Using UPET 0.3.1 with PET-OMAD-S, minimum optical phonon frequency, elastic constant C33, elastic constant C12 and volume per atom were calculated for 11 crystals that contain aluminium. The table gives the results.

| crystal | structure | min. optical phonon at Γ (cm⁻¹) | C33 (GPa) | C12 (GPa) | volume per atom (Å³) |
|---|---|---|---|---|---|
| Al3Sb2P | I-4m2 | 60.60 | 87.92 | 26.8 | 25.90 |
| Al2InBiAs2 | P3m1 | 31.98 | 101.77 | 39.5 | 27.05 |
| AlGa2BAs4 | P3m1 | 48.58 | 176.18 | 50.7 | 20.43 |
| AlGa3P3N | R3m | 109.08 | 197.58 | 56.9 | 17.55 |
| Al4Ga2P5N | P3m1 | 47.56 | 182.29 | 68.1 | 18.79 |
| ScAl2In2N5 | I-4m2 | 83.98 | 203.95 | 73.3 | 13.08 |
| Al6Cu2Ru | I4/mmm | 100.38 | 152.88 | 78.6 | 15.99 |
| Al4Ga2As5N | P3m1 | 37.90 | 158.18 | 81.3 | 20.82 |
| Al2Cu5Ag | R-3m | 65.11 | 238.42 | 97.1 | 12.74 |
| AlB12C2 | R-3m | -176.37 | 529.32 | 113.4 | 7.67 |
| InAlN2 | R-3m | 189.94 | 441.55 | 148.4 | 10.38 |

The volume per atom ranges from 7.67 Å³ for AlB12C2 to 27.05 Å³ for Al2InBiAs2. The volume per atom mostly runs against the elastic constant C33 here, with some exceptions. Not every pair fits. AlGa2BAs4 has 176.18 GPa for the elastic constant C33 and Al6Cu2Ru has 152.88 GPa, but the volume per atom of AlGa2BAs4 (20.43 Å³) is larger than that of Al6Cu2Ru (15.99 Å³).

Phonon table: frequencies listed as negative are imaginary. An imaginary frequency shows that this form of the structure is not stable.